**Table of distance to the site's neighbours and change in volume per atom for point defects in crystals that contain oxygen**

This table gives distance to the site's neighbours and change in volume per atom for 8 point defects in crystals that contain oxygen. They were computed in VASP at the PBEsol level.

| crystal | crystal structure | defect | mean distance to neighbours (Å) | change in volume (%) |
|---|---|---|---|---|
| BaSrNiMoO6 | F-43m | Al-doped, cell of 40 atoms | 1.95 | −0.60 |
| Li2IrReO6 | R3 | Ta-doped, cell of 40 atoms | 1.97 | 0.93 |
| TaVO5 | P2_1/m | 5% N | 1.98 | 0.59 |
| BaZrO3 | cubic perovskite | Al-doped, cell of 40 atoms | 2.01 | −2.09 |
| HfO2 | P4_2/nmc | 6.25% F, −3% biaxial strain in the (001) plane | 2.09 | −0.04 |
| InAgO2 | R-3m | 14.3% Mg | 2.11 | −2.63 |
| Zr3HfO8 | I-42m | 8.33% Y | 2.24 | 0.91 |
| CeO2 | fluorite | 25% La | 2.43 | 3.58 |

At 3.58 %, the change in volume per atom of CeO2 with 25% La is the largest in the table. The smallest is that of InAgO2 with 14.3% Mg, at −2.63 %. No clear connection between the change in volume per atom and the distance to the site's neighbours appears in these data.